Table of band gap on the k-point mesh and net spin moment per atom for crystals of space group P-1

For 11 crystals of space group P-1, we report the band gap on the k-point mesh and net spin moment per atom as obtained from calculations with r2SCAN, run in VASP 6.6.1. Structural relaxation was done in a separate, earlier step with PBE+U, and the values here were computed on the resulting structures. Gaps under 0.1 eV are given as zero. The mean atomic mass is included for reference and comes from the formula, not from the calculations.

| crystal | gap on the k-point mesh (eV) | mean atomic mass (u) | net moment per atom (μB) |
|---|---|---|---|
| CaNiP2O7 | 2.9 | 25 | 0.182 |
| Na2Mn3O7 | 1.8 | 27 | 0.750 |
| Mn5Cu2Si4O14 | 1.7 | 30 | 0.200 |
| Li3Fe4SnO8 | 0.0 | 31 | 0.046 |
| Mn3Cr3O8 | 0.6 | 32 | 0.072 |
| Co3As4O14 | 0.0 | 33 | 0.151 |
| Sr2CrCuF10 | 0.0 | 34 | 0.187 |
| Rb2CoNi3F10 | 0.3 | 37 | 0.563 |
| Rb2Cd3NiF10 | 1.9 | 47 | 0.125 |
| Cs3VMn2O6 | 0.8 | 55 | 0.500 |
| CsMnW2O8 | 1.3 | 57 | 0.000 |

No clear trend connects the mean atomic mass with the net spin moment per atom here. Among the crystals listed, the largest net spin moment per atom belongs to Na2Mn3O7 (0.750 μB) and the smallest net spin moment per atom to CsMnW2O8 (0.000 μB).